# Calculated maximum zone-centre phonon frequency without LO shift and effective electron mass of crystals of space group Cm

For this report I calculated the maximum zone-centre phonon frequency without LO shift and effective electron mass of 11 crystals of space group Cm with PBEsol, using VASP 6.6.1, and the results are collected in the table.

| crystal | max. phonon at Γ, no LO shift (cm⁻¹) | electron mass (mₑ) |
|---|---|---|
| AlGa4InAs6 | 350 | 0.032 |
| Al2In3SbP4 | 415 | 0.092 |
| AlGaIn2P4 | 425 | 0.123 |
| CaMg2ZnCd2Se6 | 296 | 0.145 |
| Ge2TeS | 209 | 0.164 |
| Al2GaSb2P | 405 | 0.229 |
| AlInO3 | 761 | 0.256 |
| Y2ScInN4 | 585 | 0.366 |
| MgSiO3 | 949 | 0.385 |
| KPH2SeO3 | 2296 | 0.428 |
| Sc2SiSnO7 | 1049 | 0.612 |

Of all the crystals in the table, KPH2SeO3 has the highest maximum zone-centre phonon frequency without LO shift (2296 cm⁻¹) and Ge2TeS the lowest (209 cm⁻¹). In general I found that a larger effective electron mass goes together with a higher maximum zone-centre phonon frequency without LO shift, but not in every case. An example that breaks the pattern is Ge2TeS compared with Al2In3SbP4. Its effective electron mass (0.164 mₑ) is larger than that of Al2In3SbP4 (0.092 mₑ), and still its maximum zone-centre phonon frequency without LO shift (209 cm⁻¹) is lower than the 415 cm⁻¹ of Al2In3SbP4. I split the table into the 4 crystals that contain oxygen and the rest. The first group has a mean maximum zone-centre phonon frequency without LO shift of 1264 cm⁻¹, the second one of 384 cm⁻¹.